# Table of bulk modulus, density and Debye temperature for crystals that contain titanium

The table lists bulk modulus, density and Debye temperature for 18 crystals that contain titanium, calculated with PBEsol in the unnamed plane-wave code.

| crystal | structure | bulk modulus (GPa) | density (g/cm³) | elastic Debye temperature (K) |
|---|---|---|---|---|
| KTiTlF6 | P3m1 | 29.71 | 4.85 | 197.3 |
| TiSiS4 | I4_1/amd | 92.77 | 3.00 | 488.4 |
| Ti2InGe | P6_3/mmc | 95.22 | 6.24 | 341.7 |
| TiAl3 | Pmm2 | 104.38 | 3.37 | 586.2 |
| HfTiSi3Ge | C2 | 142.07 | 6.98 | 511.6 |
| TiTaAl2 | Pmmm | 143.06 | 7.32 | 410.8 |
| Ti3Au | Cu3Au type | 147.79 | 8.71 | 235.8 |
| ZrTiNi2Ge2 | P-4m2 | 155.11 | 7.15 | 464.8 |
| ZrTiTaSi6 | P2 | 163.18 | 6.10 | 616.9 |
| BaSrHfTiO6 | Pmmm | 175.69 | 6.93 | 546.3 |
| Sr2HfTiO6 | P4/mmm | 177.53 | 6.45 | 579.1 |
| TiTaAlW | F-43m | 188.99 | 11.43 | 300.7 |
| TiAl2Mo3C2 | P3m1 | 191.52 | 6.56 | 617.6 |
| TiCu4Pt | F-43m | 193.38 | 11.02 | 382.2 |
| TiCuW | P4/nmm | 197.52 | 11.42 | 389.0 |
| HfTi2NbN4 | P-6m2 | 296.16 | 8.66 | 661.4 |
| Ti2TaNbN4 | Cmmm | 323.12 | 8.88 | 700.0 |
| TiTaNb2N4 | P4mm | 329.20 | 9.55 | 597.3 |

On the whole, bulk modulus follows density. Entries with a higher density mostly show a higher bulk modulus. Ti3Au and TiAl2Mo3C2 deviate from this tendency. Ti3Au has the higher density of the two (8.71 g/cm³ against 6.56 g/cm³), yet its bulk modulus is lower than that of TiAl2Mo3C2 (147.79 GPa against 191.52 GPa).